**Density and formation energy for crystals of space group Fmm2, as calculated**

Calculations with PBEsol in VASP give the density and formation energy for the 16 crystals of space group Fmm2 in the table below.

| crystal | density (g/cm³) | formation energy (eV/atom) |
|---|---|---|
| Ta10SiGe5 | 14.116 | -0.46 |
| ZnAl3Pd2Pt2 | 11.014 | -0.84 |
| Fe3PtB2 | 11.011 | -0.25 |
| Hf3Nb5N8 | 10.743 | -1.56 |
| Ag12Sn3Sb | 10.067 | -0.04 |
| TiAlW | 9.154 | -0.16 |
| Al3InAu2 | 8.941 | -0.20 |
| Cu5PdAs2P2 | 6.543 | 0.04 |
| Ga3InAs2N2 | 5.961 | -0.09 |
| Al3Cu2Sn | 5.715 | -0.10 |
| Al3InCu2 | 5.700 | -0.09 |
| Al3CoCu2 | 5.536 | -0.11 |
| Ga6Cu2AsP3Te4 | 5.380 | -0.28 |
| Al2Ga2BiAs3 | 5.252 | -0.23 |
| AlIn3Sb2P2 | 4.964 | -0.13 |
| Mg2Zn2Te3Se | 4.605 | -0.67 |

Of all the crystals in the table, Cu5PdAs2P2 has the highest formation energy, 0.04 eV/atom, and Hf3Nb5N8 the lowest, -1.56 eV/atom. We find no clear connection between the density and the formation energy of these crystals.